This record gives calculated density and volume per atom for 9 crystals that contain mercury. The calculations were run in UPET 0.3.1 with PET-OMAD-S.

| crystal | density (g/cm³) | volume per atom (Å³) |
|---|---|---|
| ZnHg (WC type) | 11.733 | 18.8 |
| Hg2Pt2O7 (Fd-3m) | 11.461 | 11.9 |
| Hg4TeSeS2 (Pmmm) | 9.804 | 22.7 |
| Cd3HgO4 (Pm-3m) | 9.421 | 13.3 |
| MgZnHg3Te5 (Imm2) | 6.699 | 33.0 |
| KHgSb (P6_3/mmc) | 5.933 | 33.7 |
| Hg2TeS (R-3m) | 9.898 | 23.5 |
| Hg7Te5SeS (Cm) | 7.920 | 32.2 |
| HgO (R3m) | 10.736 | 16.7 |

Of all entries, KHgSb had the largest volume per atom (33.7 Å³) and Hg2Pt2O7 the smallest (11.9 Å³). Crystals with a higher density generally had a smaller volume per atom. ZnHg and Cd3HgO4 went against this trend. ZnHg had the higher density of the two (11.733 g/cm³ against 9.421 g/cm³), yet its volume per atom was larger: 18.8 Å³ against 13.3 Å³. The higher density of ZnHg compared with Cd3HgO4 came from its mean atomic mass of 133.0 u, against 75.2 u. Density equals mean atomic mass divided by volume per atom, so the heavier atoms outweighed the larger volume per atom of ZnHg. Averaged over the 3 crystals that contain oxygen, the volume per atom was 14.0 Å³. For the rest it was 27.3 Å³.